# Calculated values of band gap and formation energy: crystals of space group Cm that contain oxygen

This entry collects band gap and formation energy for 12 crystals of space group Cm that contain oxygen. The values come from PBEsol calculations carried out in GPAW. With PBEsol, calculated band gaps typically fall short of the measured ones.

| crystal | band gap (eV) | formation energy (eV/atom) |
|---|---|---|
| Zn2GeO3 | 1.295 | -1.269 |
| Ti2NbVO8 | 0.000 | -2.792 |
| ZnCuSi2O6 | 0.000 | -1.808 |
| LaSc3Bi2O9 | 2.244 | -2.671 |
| Ti3VO8 | 0.000 | -2.895 |
| LaY2Al3O9 | 2.291 | -3.136 |
| Sc2TaNbO8 | 3.364 | -3.194 |
| MgZn5O6 | 1.048 | -1.663 |
| NbVO4 | 0.000 | -2.533 |
| MgZnCd3O5 | 0.204 | -1.406 |
| MgZnSn2O6 | 1.563 | -1.833 |
| LaTi2BiO6 | 0.000 | -2.688 |

The formation energy of LaSc3Bi2O9, -2.671 eV/atom, is close to that of LaTi2BiO6, -2.688 eV/atom. Their band gap, however, is quite different, at 2.244 eV and 0.000 eV. In this table there is no clear relation between the formation energy and the band gap. Among the 3 crystals that contain vanadium, the band gap averages 0.000 eV. Among the remaining crystals it averages 1.334 eV.